Density and volume per atom for a set of crystals of two elements

UPET 0.3.1 calculations at the PET-OMAD-S level gave the density and volume per atom of 14 crystals of two elements shown in the table. The mean atomic mass given in the table is obtained from the formula, not from the calculations.

| crystal | structure | density (g/cm³) | mean atomic mass (u) | volume per atom (Å³) |
|---|---|---|---|---|
| AgW3 | P2/m | 17.244 | 164.8 | 15.9 |
| MgPb2 | P-6m2 | 8.904 | 146.2 | 27.3 |
| RuRe | P-3m1 | 17.118 | 143.6 | 13.9 |
| WMo | P2/m | 14.959 | 139.9 | 15.5 |
| IrRu2 | C2/m | 16.124 | 131.5 | 13.5 |
| PbS | P6_3/mmc | 6.329 | 119.6 | 31.4 |
| PtSi | I-4m2 | 12.101 | 111.6 | 15.3 |
| Cu2Ir | P-3m1 | 14.124 | 106.4 | 12.5 |
| Ge3Sn | Cc | 6.009 | 84.1 | 23.3 |
| ZrSe2 | P2_1/c | 6.148 | 83.1 | 22.4 |
| Si5Sn7 | P3m1 | 4.814 | 80.9 | 27.9 |
| RuAs4 | P2_1/c | 7.166 | 80.2 | 18.6 |
| SnO2 | I-42d | 3.833 | 50.2 | 21.8 |
| GeO2 | Ima2 | 3.009 | 34.9 | 19.2 |

- There is a tendency for the volume per atom to be smaller in crystals whose density is higher.
- PbS has a higher density than GeO2 (6.329 g/cm³ against 3.009 g/cm³), but its volume per atom is larger (31.4 Å³ against 19.2 Å³).
- Although PbS has the larger volume per atom, it is denser than GeO2. This is because the mean atomic mass of PbS is 119.6 u, compared with 34.9 u for GeO2, and density is mean atomic mass divided by volume per atom.